Maximum atomic spin moment and maximum gap near the Fermi level of phosphorus-doped crystals

Here we give the maximum atomic spin moment and maximum gap near the Fermi level of 11 phosphorus-doped crystals. The values come from PBEsol calculations in the unnamed plane-wave code.

```
crystal,crystal structure,defect,max. spin moment of an atom (μB),max. gap near the Fermi level (eV)
K2SeS2,Cmc2_1,"P-doped, cell of 30 atoms",0.190,0.48
MoSeS,–,"P-doped, sheet, cell of 36 atoms",0.200,1.17
MgBe4Se4S,Imm2,"P-doped, cell of 50 atoms",0.217,2.04
BaLa2PdO5,P4/mbm,"P-doped, cell of 36 atoms",0.266,1.42
Na3SbSe4,I-43m,"P-doped, cell of 32 atoms",0.311,0.44
MgS,P6_3mc,"P-doped, cell of 48 atoms",0.358,2.43
TiO2,I4_1/amd,"P-doped, cell of 30 atoms",0.381,2.13
MgAl2O4,spinel,"P-doped, cell of 56 atoms",0.403,2.69
MgSe,R3m,"P-doped, cell of 24 atoms",0.416,2.04
BaZrO3,cubic perovskite,"P-doped, cell of 40 atoms",0.427,1.37
SnO2,I4_1/amd,"P-doped, cell of 30 atoms",0.436,0.40
```

- The maximum gap near the Fermi level ranges from 0.40 eV for P-doped SnO2 to 2.69 eV for P-doped MgAl2O4.
- For these crystals, the maximum gap near the Fermi level and the maximum atomic spin moment do not seem to be related.
- The mean maximum gap near the Fermi level is 2.30 eV for the 4 crystals that contain magnesium, and 1.06 eV for the rest.